# Crystals of three elements: mean nearest-neighbour distance, Debye temperature and density

The table below lists the mean nearest-neighbour distance, Debye temperature and density of 8 crystals of three elements, all calculated with SevenNet-0+D3(BJ) in SevenNet.

| crystal | mean nearest-neighbour distance (Å) | elastic Debye temperature (K) | density (g/cm³) |
|---|---|---|---|
| Lu2InN3 (Immm) | 2.341 | 394.45 | 10.8 |
| LiBiO3 (R-3) | 2.107 | 267.81 | 7.0 |
| ZnCd2O3 (Cmc2_1) | 2.061 | 257.51 | 6.3 |
| TaNb5O15 (P1) | 1.930 | 406.07 | 5.3 |
| In2HgS4 (I-4) | 2.497 | 177.17 | 5.2 |
| BaSi2O5 (C2/m) | 1.821 | 563.29 | 5.0 |
| ZrSi5N8 (F-43m) | 1.863 | 713.88 | 4.4 |
| MgZr2O5 (Cmcm) | 2.042 | 491.03 | 4.3 |

The highest Debye temperature in the table belongs to ZrSi5N8 (713.88 K). The lowest Debye temperature belongs to In2HgS4 (177.17 K). In most cases, the crystals with a larger mean nearest-neighbour distance show a lower Debye temperature. Exceptions exist. Take Lu2InN3: its mean nearest-neighbour distance, 2.341 Å, is larger than that of ZnCd2O3, 2.061 Å. Yet its Debye temperature, 394.45 K, is higher than that of ZnCd2O3, 257.51 K. The mean nearest-neighbour distance of ZnCd2O3 is 2.061 Å, almost the same as the 2.042 Å of MgZr2O5. Their Debye temperature values are clearly apart, though, at 257.51 K and 491.03 K.